Calculations with r2SCAN+D4 in VASP 6.6.1 gave the Debye temperature, density and shear modulus shown here for 9 crystals that contain indium. The mean atomic mass is not a calculated result. It follows from the chemical formula.

| crystal | structure | elastic Debye temperature (K) | density (g/cm³) | mean atomic mass (u) | shear modulus (GPa) |
|---|---|---|---|---|---|
| InN | zinc blende | 378 | 6.884 | 64 | 55 |
| GaInCu2O4 | P2/m | 405 | 6.382 | 47 | 49 |
| In2Au | antifluorite | 176 | 10.089 | 142 | 23 |
| InB3N4 | P-43m | 884 | 5.261 | 25 | 150 |
| GaInAg2O4 | P2/m | 327 | 7.276 | 58 | 39 |
| In2AsP | R-3m | 282 | 6.448 | 84 | 36 |
| InP | zinc blende | 306 | 4.752 | 73 | 35 |
| AlGaIn2As4 | Pmm2 | 301 | 5.149 | 78 | 37 |
| AlGaIn2As2P2 | Pmm2 | 332 | 4.673 | 67 | 39 |

Where the shear modulus is higher, the Debye temperature is mostly higher as well. Against the trend, InN, although its shear modulus (55 GPa) is higher than that of GaInCu2O4 (49 GPa), has a Debye temperature of 378 K, which is lower than the 405 K of GaInCu2O4. The shear modulus is highest for InB3N4 (150 GPa) and lowest for In2Au (23 GPa).